### Table of band gaps for crystals of space group P3m1 that contain nitrogen

I calculated the band gaps for 17 crystals of space group P3m1 that contain nitrogen with RPBE, using Quantum ESPRESSO, and list the results below. Structural relaxation was done separately, with PBE, before these runs. The mean atomic mass needs no calculation. I derived it from the formula of each crystal.

| crystal | band gap (eV) | mean atomic mass (u) |
|---|---|---|
| Al7GaN8 | 3.450 | 23 |
| HfTiCrN3 | 0.000 | 53 |
| ScAlN2 | 2.965 | 25 |
| GaInBN3 | 0.834 | 40 |
| AlIn3N4 | 0.310 | 53 |
| Al3InN4 | 1.453 | 31 |
| AlGaBN3 | 3.267 | 25 |
| Al7BN8 | 3.983 | 19 |
| YAl7N8 | 2.725 | 24 |
| AlGa2N3 | 2.271 | 35 |
| Mn2NCl | 0.000 | 40 |
| ZrHf2C2N | 0.000 | 81 |
| ScAl3In2N6 | 0.908 | 37 |
| Al7InN8 | 1.421 | 26 |
| ZrTiCrN3 | 0.000 | 39 |
| TiCrMoN3 | 0.000 | 40 |
| ScGaBN3 | 2.255 | 28 |

On the whole, the mean atomic mass falls as the band gap rises, though not for every pair. The tendency does not hold for AlIn3N4 and ZrTiCrN3. Although AlIn3N4 has the larger band gap, 0.310 eV compared with 0.000 eV, its mean atomic mass of 53 u is higher than the 39 u of ZrTiCrN3.